Computed volume per atom, density, maximum zone-centre phonon frequency without LO shift and density of states near the Fermi level of crystals of two elements

We computed volume per atom, density, maximum zone-centre phonon frequency without LO shift and density of states near the Fermi level with LDA in GPAW for 14 crystals of two elements, and the table gives the results.

```
crystal     structure  volume per atom (Å³)  density (g/cm³)  max. phonon at Γ, no LO shift (cm⁻¹)  DOS within 0.2 eV of the Fermi level (states/eV per atom)
ReW         CsCl type                 14.85            20.68                                    82                                                      0.864
IrRu           P4/mmm                 13.38            18.19                                   179                                                      0.855
Ag2H        CdI2 type                 11.63            10.31                                   459                                                      0.139
LuIn3      Cu3Au type                 22.09             9.76                                   150                                                      0.419
Ag2Sn    antifluorite                 21.03             8.80                                   161                                                      0.371
V3Rh            Pm-3n                 12.83             8.28                                   320                                                      0.827
YCu5           P6/mmm                 13.82             8.14                                   295                                                      0.518
MgAg2            Immm                 16.53             8.04                                   237                                                      0.295
LuMg        CsCl type                 23.63             7.00                                   234                                                      1.144
MgIn3      Cu3Au type                 22.68             6.75                                   170                                                      0.370
ZrS           WC type                 16.88             6.06                                   337                                                      0.140
SiSn             R-3m                 26.05             4.68                                   453                                                      0.231
BaAl4          I4/mmm                 22.41             3.63                                   345                                                      0.271
AlB2           P6/mmm                  8.24             3.26                                  1007                                                      0.122
```

On the whole, a crystal with a higher density of states near the Fermi level usually has a lower maximum zone-centre phonon frequency without LO shift. Look at V3Rh and MgIn3 to see that the rule is not strict: V3Rh has a higher density of states near the Fermi level (0.827 states/eV per atom against 0.370 states/eV per atom), but a higher maximum zone-centre phonon frequency without LO shift (320 cm⁻¹ against 170 cm⁻¹). Likewise, when we compare LuMg with LuIn3, we see a higher density of states near the Fermi level for LuMg (1.144 states/eV per atom vs. 0.419 states/eV per atom) together with a higher maximum zone-centre phonon frequency without LO shift (234 cm⁻¹ vs. 150 cm⁻¹). At one end of the density of states near the Fermi level range we find LuMg with 1.144 states/eV per atom, and at the other end AlB2 with 0.122 states/eV per atom. Measured volumes are usually slightly larger than those from LDA. The densities here are therefore likely slightly too high.